Crystals of two elements: minimum optical phonon frequency and Grüneisen parameter

For 11 crystals of two elements, the minimum optical phonon frequency and Grüneisen parameter were calculated with PBEsol using VASP, and the results are collected in the following table.

```
crystal   structure  min. optical phonon at Γ (cm⁻¹)  Grüneisen parameter at 300 K
LaIn3    Cu3Au type                             74.1                           1.9
NiCu3         P-6m2                             80.8                           2.0
PtMo           Pmma                             97.4                           2.2
IrW            Pmma                            101.2                           2.2
CoSe2          Pa-3                            103.0                           1.6
TiAl3          Cmmm                            103.0                           1.6
PdIr3    Cu3Au type                            111.7                           2.6
AgMo3    Cu3Au type                            156.3                           2.2
ZrRh3    Cu3Au type                            157.0                           2.2
NbW3          Fm-3m                            172.4                           1.6
CoSi2      fluorite                            341.1                           1.7
```

In this table, the Grüneisen parameter and the minimum optical phonon frequency show no clear relation to each other. Of all the entries, LaIn3 shows the lowest minimum optical phonon frequency and CoSi2 the highest, with values of 74.1 cm⁻¹ and 341.1 cm⁻¹ respectively.